We have now completed MACE-MPA-0 calculations in MACE for 10 tellurium-doped crystals, and the table below gives the resulting distance to the site's neighbours and change in volume per atom for each of them.

| crystal | crystal structure | defect | mean distance to neighbours (Å) | change in volume (%) |
|---|---|---|---|---|
| GeO2 | rutile | Te-doped, cell of 24 atoms | 2.11 | 6.976 |
| AlIn2SbP2 | P3m1 | Te-doped, cell of 24 atoms | 2.83 | 2.637 |
| B3SbAs2 | Imm2 | Te-doped, cell of 30 atoms | 2.27 | 1.858 |
| GaP | wurtzite | Te-doped, cell of 36 atoms | 2.68 | 1.838 |
| AlCuSe2 | I-42d | Te-doped, cell of 32 atoms | 2.59 | 1.567 |
| K5Sr2As3 | I4/mmm | Te-doped, cell of 30 atoms | 3.78 | 1.503 |
| GaAs | I-4m2 | Te-doped, −3% biaxial strain in the (001) plane, cell of 32 atoms | 2.67 | 0.924 |
| ZnSnSb2 | I-42d | Te-doped, cell of 32 atoms | 2.85 | 0.435 |
| CaMg2Bi2 | P-3m1 | Te-doped, cell of 30 atoms | 3.20 | -0.087 |
| CaCdBiF | P4/nmm | Te-doped, cell of 32 atoms | 3.16 | -0.261 |

On the whole, crystals with a larger distance to the site's neighbours tend to have a smaller change in volume per atom, although the trend is not without exceptions. The comparison between Te-doped AlIn2SbP2 and Te-doped AlCuSe2 runs the other way. Although the distance to the site's neighbours of Te-doped AlIn2SbP2 is larger, at 2.83 Å against 2.59 Å, its change in volume per atom is larger, at 2.637 % against 1.567 %. The largest distance to the site's neighbours in the table belongs to Te-doped K5Sr2As3 (3.78 Å), and the smallest to Te-doped GeO2 (2.11 Å).